The following data cover 16 point defects in crystals that contain silicon. For each crystal they give the gap between filled and empty levels and defect formation energy, calculated with PBEsol in VASP.

| crystal | crystal structure | defect | gap between filled and empty levels (eV) | defect formation energy (eV) |
|---|---|---|---|---|
| ScNbSi2Te8 | Cm | Si vacancy (next to 1 Nb and 3 Te), cell of 35 atoms | 0.0 | 1.5 |
| SiGe3 | P2_1/m | Si-on-Ge antisite (site 1 of 3), +2% biaxial strain in the (001) plane, cell of 32 atoms | 0.0 | -0.1 |
| Si5Ge2 | Cm | Si vacancy (site 1 of 10), cell of 27 atoms | 0.0 | 3.0 |
| Si5Ge3 | P3m1 | Ge vacancy (site 2 of 3), cell of 31 atoms | 0.0 | 3.3 |
| Si4Ge7Sn | P3m1 | Si vacancy (site 3 of 4), cell of 47 atoms | 0.0 | 1.6 |
| W2MoSi6 | C222 | W-on-Mo antisite, cell of 36 atoms | 0.0 | 0.6 |
| Si7Ge | P-43m | Ge vacancy, cell of 31 atoms | 0.0 | 3.6 |
| SiSnC2 | P3m1 | Si vacancy, cell of 35 atoms | 0.0 | 7.2 |
| Si3Ge | C2 | F interstitial, cell of 25 atoms | 0.0 | -2.4 |
| Si5Ge6Sn | Cm | Ge vacancy (site 4 of 6), cell of 35 atoms | 0.0 | 2.4 |
| SiGe5N8 | Cc | N vacancy (site 5 of 8), cell of 27 atoms | 0.0 | 3.6 |
| Si3Ge2 | R-3m | F interstitial, cell of 31 atoms | 0.0 | -1.8 |
| Si3Ge2Sn | P3m1 | H interstitial, +1% biaxial strain in the (0001) plane, cell of 25 atoms | 0.0 | 1.0 |
| Si4Ge5Sn | Imm2 | Sn-on-Ge antisite (site 1 of 5), cell of 30 atoms | 0.1 | 0.3 |
| Si3N4 | I-43d | Si-on-N antisite, cell of 28 atoms | 0.2 | 5.8 |
| SiGeO4 | Cmmm | O interstitial, +2% biaxial strain in the (001) plane, cell of 25 atoms | 2.7 | 3.5 |

At 7.2 eV, the defect formation energy of the Si vacancy in SiSnC2 is the highest in the set. At -2.4 eV, that of the F interstitial in Si3Ge is the lowest. The gap between filled and empty levels and the defect formation energy do not appear to be related in any clear way in these data. Crystals that contain germanium number 12 in this table. Their mean defect formation energy is 1.5 eV, compared with 3.8 eV for the others.

Only neutral defects are treated. The reference for the exchanged atoms is the pure elements.